Calculated band gap, ionisation energy and electron affinity for sheets that contain iodine

We calculated the band gap, ionisation energy and electron affinity of 8 sheets that contain iodine with PBE0@PBE, using GPAW 26.7.0. The results are shown in the table below. The crystal structures used here were relaxed beforehand with a different method, PBE.

| crystal | band gap (eV) | ionisation energy (eV) | electron affinity (eV) |
|---|---|---|---|
| GeI2 | 3.53 | 6.8 | 3.255 |
| AuI | 3.72 | 6.0 | 2.262 |
| SbI3 | 3.51 | 7.0 | 3.515 |
| CdI2 | 4.12 | 7.4 | 3.319 |
| BiI3 | 3.96 | 7.5 | 3.529 |
| ZnGeI6 | 1.78 | 7.2 | 5.392 |
| SnI2 | 3.40 | 6.8 | 3.401 |
| BiSbI6 | 3.62 | 7.1 | 3.524 |

- Of all the crystals in the table, ZnGeI6 has the largest electron affinity, at 5.392 eV, and AuI has the smallest electron affinity, at 2.262 eV.
- There is a tendency in the table: where the electron affinity is larger, the ionisation energy is usually higher as well. It is a tendency, not a strict law, so some crystals may not follow it.
- SbI3 does not follow this pattern. Its electron affinity of 3.515 eV is larger than the 3.319 eV of CdI2, yet its ionisation energy, 7.0 eV, is lower than that of CdI2 (7.4 eV).